Comparison of formation energy and band gap on the k-point mesh across crystals that contain cadmium

Calculations with PBE+U in VASP 6.6.1 gave the formation energy and band gap on the k-point mesh of the 12 crystals that contain cadmium shown below. A gap below 0.1 eV counts as zero.

```
crystal               formation energy (eV/atom)  gap on the k-point mesh (eV)
Hf2MnCdO6 (Pmc2_1)                        -3.058                           2.6
RbCrCdF6 (Imma)                           -2.901                           3.7
Sr3CrCdO6 (R-3c)                          -2.574                           1.2
Mn2CdSiO5 (P4/nmm)                        -2.270                           1.3
V3CrCdO10 (C2/m)                          -2.213                           1.4
CdCoCuF6 (P-31c)                          -2.194                           0.0
CrCdO3 (Pnma)                             -1.750                           0.8
Cr2Cd2O5 (Ima2)                           -1.725                           0.4
CdFe5O8 (I-4m2)                           -1.639                           1.7
GdCdBi2 (P6/mmm)                          -0.330                           0.0
Gd3Cd8Ir4 (Fm-3m)                         -0.244                           0.0
Eu2Cd2Co12Ni3 (R-3m)                       0.134                           0.0
```

A larger band gap on the k-point mesh generally goes with a lower formation energy. The trend does not hold for CdFe5O8 against Sr3CrCdO6. Although CdFe5O8 has a larger band gap on the k-point mesh, 1.7 eV compared with 1.2 eV, its formation energy of -1.639 eV/atom is higher than the -2.574 eV/atom of Sr3CrCdO6.